### Crystals of space group P-4m2 that contain oxygen: elastic constant C11, density, Young's modulus and bulk modulus

Below, 13 crystals of space group P-4m2 that contain oxygen are compared by their elastic constant C11, density, Young's modulus and bulk modulus. Every entry is a calculated result, obtained with MACE-MPA-0 in MACE 0.3.16.

| crystal | C11 (GPa) | density (g/cm³) | Young's modulus (GPa) | bulk modulus (GPa) |
|---|---|---|---|---|
| HfMo2SnO8 | 389 | 7.8 | 209.56 | 209.9 |
| Al2CO | 346 | 3.0 | 236.20 | 173.7 |
| MgCuO2 | 230 | 4.6 | 96.51 | 120.5 |
| Mg2ZnCdO4 | 170 | 4.5 | 95.48 | 104.6 |
| Mg3CdO4 | 169 | 3.9 | 100.44 | 101.1 |
| MgZnCd2O4 | 157 | 5.4 | 77.69 | 102.4 |
| MgCdO2 | 152 | 4.8 | 82.18 | 96.3 |
| Zn2SeO | 135 | 5.5 | 75.31 | 80.3 |
| Cu2SeO | 101 | 6.0 | 26.46 | 76.2 |
| Zn3CdTe2O2 | 89 | 6.0 | 39.51 | 68.4 |
| Na3Ag3I2O2 | 60 | 5.5 | 45.78 | 42.2 |
| Cs2K3AgTeO2 | 35 | 3.4 | 25.66 | 20.6 |
| Cs2K3NaTeO2 | 31 | 2.9 | 19.83 | 17.3 |

In this table, the bulk modulus and the density show no clear relation.